### Formation energies of crystals that contain chlorine

For 12 crystals that contain chlorine, the formation energies were calculated with r2SCAN+D3(BJ)-ATM, using the unnamed plane-wave code, and are listed in the table. The column for mean atomic mass needs no calculation, since the formula determines it.

```
crystal	formation energy (eV/atom)	mean atomic mass (u)
SrCl2 (Pnnm)	-2.863	52.84
LaCl3 (P6_3/m)	-2.858	61.31
NbCl4 (C2/m)	-1.596	46.94
NbCl5 (I4/m)	-1.454	45.03
CdBiClO2 (P2_1/m)	-1.416	77.77
Cd2Bi2BrClO4 (Pm)	-1.384	82.21
NbCl5 (Cmcm)	-1.080	45.03
K2BrClO6 (R3m)	-0.792	28.95
H5C9SClO (P-1)	-0.166	11.57
TeH5C9ClO (P-1)	-0.103	17.19
C5Cl4 (P2_1/c)	-0.085	22.43
CuH12C4N20Cl2 (P4nc)	-0.052	12.17
```

In most cases, a crystal whose mean atomic mass is higher has a lower formation energy. One exception is Cd2Bi2BrClO4. Its mean atomic mass of 82.21 u is higher than the 52.84 u of SrCl2, but its formation energy, −1.384 eV/atom, is higher than that of SrCl2, −2.863 eV/atom. The same kind of exception appears for CdBiClO2 and NbCl4. Of the two, CdBiClO2 has the higher mean atomic mass, 77.77 u against 46.94 u, but its formation energy is higher: −1.416 eV/atom against −1.596 eV/atom for NbCl4. At −0.052 eV/atom, the formation energy of CuH12C4N20Cl2 is the highest in the set. At the other end is SrCl2, with −2.863 eV/atom. The 4 crystals that contain carbon have a mean formation energy of −0.102 eV/atom, while the others have a mean of −1.680 eV/atom.